This table presents the mean nearest-neighbour distance and minimum optical phonon frequency of 8 crystals of two elements. The values were computed with PBE using VASP 6.6.1.

```
crystal,structure,mean nearest-neighbour distance (Å),min. optical phonon at Γ (cm⁻¹)
ZnCd3,Cu3Au type,3.0983,53
LiGa3,Cu3Au type,2.8836,91
Al6Co,Immm,2.6419,93
Li3Mg2,C2/m,2.9384,110
IrSi,P2_13,2.4822,112
RuGe,P2_13,2.4701,114
PdP2,C2/c,2.2690,115
MoSi2,I4/mmm,2.6051,267
```

A higher minimum optical phonon frequency is usually accompanied by a smaller mean nearest-neighbour distance in this table. Not every crystal fits. MoSi2 has a higher minimum optical phonon frequency than RuGe (267 cm⁻¹ against 114 cm⁻¹), but a larger mean nearest-neighbour distance (2.6051 Å against 2.4701 Å). The mean nearest-neighbour distance ranges from 2.2690 Å for PdP2 to 3.0983 Å for ZnCd3.